**A table of density, formation energy and mean nearest-neighbour distance for crystals that contain bromine**

Here we summarize PET-OMAD-S calculations in UPET of the density, formation energy and mean nearest-neighbour distance for 13 crystals that contain bromine. The mean atomic mass is included for reference and follows from the formula, not from any calculation.

```
crystal      structure  density (g/cm³)  formation energy (eV/atom)  mean atomic mass (u)  mean nearest-neighbour distance (Å)
Rb6BrCl5          Cmmm             3.54                     −1.9157                  64.2                                 3.38
K6BrCl5           Cmmm             2.53                     −1.9061                  41.0                                 3.24
K3Br2Cl          P-6m2             2.58                     −1.8542                  52.1                                 3.21
Cs2Ba2BrCl5       Cmmm             3.10                     −2.2578                  79.8                                 3.09
Rb2SnI3Br3        Fmm2             4.43                     −1.1716                 101.1                                 2.98
SnPbPBr           P2/m             6.61                     −0.3569                 109.2                                 2.90
Na2BrCl           R-3m             2.78                     −1.7425                  40.3                                 2.86
K2SnBr6          Fm-3m             3.86                     −1.3043                  75.1                                 2.86
Na2PbPBr          Cmmm             4.27                     −0.4517                  72.8                                 2.83
CsAsBr4           Cmmm             3.69                     −0.9346                  87.9                                 2.77
Li4Br3Cl         Pm-3m             3.31                     −1.7030                  37.9                                 2.67
Mg6AsP2Br3         R32             2.93                     −0.7700                  43.5                                 2.64
Li4Sb3Br3           Cm             3.81                     −0.8461                  63.3                                 2.61
```

On the whole, a larger mean nearest-neighbour distance goes with a lower formation energy, but not in every case. The trend does not hold for SnPbPBr and Li4Br3Cl. With 2.90 Å against 2.67 Å, SnPbPBr has the larger mean nearest-neighbour distance, and still its formation energy, at −0.3569 eV/atom, is higher than that of Li4Br3Cl, at −1.7030 eV/atom.

Comparing Rb2SnI3Br3 with Na2BrCl gives a further exception. The mean nearest-neighbour distance is larger for Rb2SnI3Br3 (2.98 Å against 2.86 Å), but the formation energy of Rb2SnI3Br3 is higher (−1.1716 eV/atom against −1.7425 eV/atom). The crystals Na2BrCl and Na2PbPBr have nearly the same mean nearest-neighbour distance, 2.86 Å and 2.83 Å, but clearly different values of formation energy, −1.7425 eV/atom and −0.4517 eV/atom. In this table, SnPbPBr has the highest formation energy, at −0.3569 eV/atom, and Cs2Ba2BrCl5 the lowest, at −2.2578 eV/atom. If we split the table, the 6 crystals that contain chlorine come to a mean formation energy of −1.8965 eV/atom, compared with −0.8336 eV/atom for the remaining ones.